In this experiment 6 crystals of space group I-42d that contain sulfur were calculated with GLLB-SC in GPAW, and their band gaps are set out below. Structural relaxation preceded these calculations and was done with PBE. Mean atomic masses were obtained from the formulae rather than computed.

<table>
<tr><th>crystal</th><th>mean atomic mass (u)</th><th>band gap (eV)</th></tr>
<tr><td>SnS2</td><td>60.94</td><td>3.542</td></tr>
<tr><td>GaCuS2</td><td>49.35</td><td>1.783</td></tr>
<tr><td>SiS2</td><td>30.74</td><td>5.515</td></tr>
<tr><td>GeS2</td><td>45.58</td><td>4.189</td></tr>
<tr><td>AlCuS2</td><td>38.66</td><td>3.622</td></tr>
<tr><td>CdBi2S4</td><td>94.09</td><td>2.015</td></tr>
</table>

On the whole, the mean atomic mass is lower where the band gap is larger. A departure from this is found for SnS2 and GaCuS2. Although the band gap of SnS2 is larger (3.542 eV versus 1.783 eV), its mean atomic mass is higher (60.94 u versus 49.35 u). The largest band gap belongs to SiS2 (5.515 eV) and the smallest to GaCuS2 (1.783 eV).